**Computed density of states near the Fermi level, degree of spin polarisation near the Fermi level and net spin moment per atom of selected crystals of three elements**

The calculations used r2SCAN as implemented in GPAW. They were carried out for 12 crystals of three elements. The table gives the resulting density of states near the Fermi level, degree of spin polarisation near the Fermi level and net spin moment per atom. The calculations used structures relaxed earlier with PBE. The mean atomic mass is not a result of the calculations. It follows from the formula.

| crystal | DOS within 0.2 eV of the Fermi level (states/eV per atom) | degree of spin polarisation (%) | mean atomic mass (u) | net moment per atom (μB) |
|---|---|---|---|---|
| Mn2PI (P-6m2) | 0.5 | 10.59 | 67 | 2.1 |
| Fe2CoPd (P4/mmm) | 0.4 | 40.42 | 69 | 2.1 |
| CrFe2Ni (P4mm) | 0.7 | 5.54 | 56 | 1.4 |
| MnCo2Si (Heusler) | 0.3 | 98.60 | 50 | 1.3 |
| Mn2AlW (Heusler) | 0.8 | 2.85 | 80 | 1.1 |
| AlFeNi2 (P4/mmm) | 0.6 | 48.97 | 50 | 1.0 |
| YCo4Si (P-6m2) | 0.7 | 41.88 | 59 | 0.9 |
| LaMn2Si2 (I4/mmm) | 0.6 | 41.61 | 61 | 0.9 |
| CrTlS2 (R3m) | 0.2 | 51.77 | 80 | 0.7 |
| Li2VTe2 (P-4m2) | 0.3 | 100.00 | 64 | 0.6 |
| Zn2RhRu (Heusler) | 1.2 | 67.77 | 84 | 0.3 |
| TiNbO4 (I-4m2) | 0.4 | 78.50 | 34 | 0.1 |

The net spin moment per atom and the degree of spin polarisation near the Fermi level tend to move in opposite directions. This holds for most entries. Compare MnCo2Si with YCo4Si. MnCo2Si has the larger net spin moment per atom of the two, 1.3 μB against 0.9 μB. Its degree of spin polarisation near the Fermi level is still higher, 98.60 % against 41.88 %. This pair is an exception. No crystal in the table exceeds the degree of spin polarisation near the Fermi level of Li2VTe2, which is 100.00 %. None falls below that of Mn2AlW, which is 2.85 %.